The following maximum shift of a host atom, defect formation energy and outward shift of the neighbours values were obtained from MACE 0.3.16 calculations with MACE-MPA-0+D3(BJ). The set comprised 9 point defects in crystals that contain gallium.

| crystal | crystal structure | defect | max. shift of a host atom (Å) | defect formation energy (eV) | mean outward shift of neighbours (Å) |
|---|---|---|---|---|---|
| Ga3In4As7 | R3m | In vacancy (site 2 of 4), cell of 41 atoms | 0.48 | 2.2 | -0.45 |
| YAl2GaN4 | P3m1 | N vacancy (next to 3 Al and 1 Ga), cell of 31 atoms | 0.33 | 4.5 | -0.05 |
| Al2Ga3InN6 | P3m1 | Ga vacancy (site 2 of 3), cell of 35 atoms | 0.29 | 7.0 | 0.27 |
| Ga2In3N5 | R3m | In vacancy (site 3 of 3), cell of 29 atoms | 0.18 | 5.6 | 0.04 |
| AlGa2N3 | P3m1 | N vacancy (site 5 of 6), cell of 35 atoms | 0.12 | 3.5 | -0.10 |
| Ga4Te3Se | P3m1 | Ga-on-Te antisite (site 1 of 3), +2.25% biaxial strain in the (0001) plane, cell of 32 atoms | 0.11 | 1.8 | 0.04 |
| AlGaCu2S4 | I-4 | Cu-on-Ga antisite, cell of 32 atoms | 0.08 | 1.4 | -0.03 |
| GaIn4As2P3 | R3m | Ga-on-P antisite (site 2 of 3), cell of 30 atoms | 0.07 | 1.3 | 0.06 |
| Al5GaAs6 | Pmm2 | Ga-on-As antisite (site 4 of 4), cell of 24 atoms | 0.07 | 2.1 | 0.06 |

Crystals with a higher defect formation energy generally had a larger maximum shift of a host atom as well. Against the tendency, the In vacancy in Ga2In3N5 shows a higher defect formation energy than the In vacancy in Ga3In4As7 (5.6 eV vs. 2.2 eV), while its maximum shift of a host atom is smaller (0.18 Å vs. 0.48 Å). Only neutral defects were considered. The energies given assumed that atoms were exchanged with the pure elements.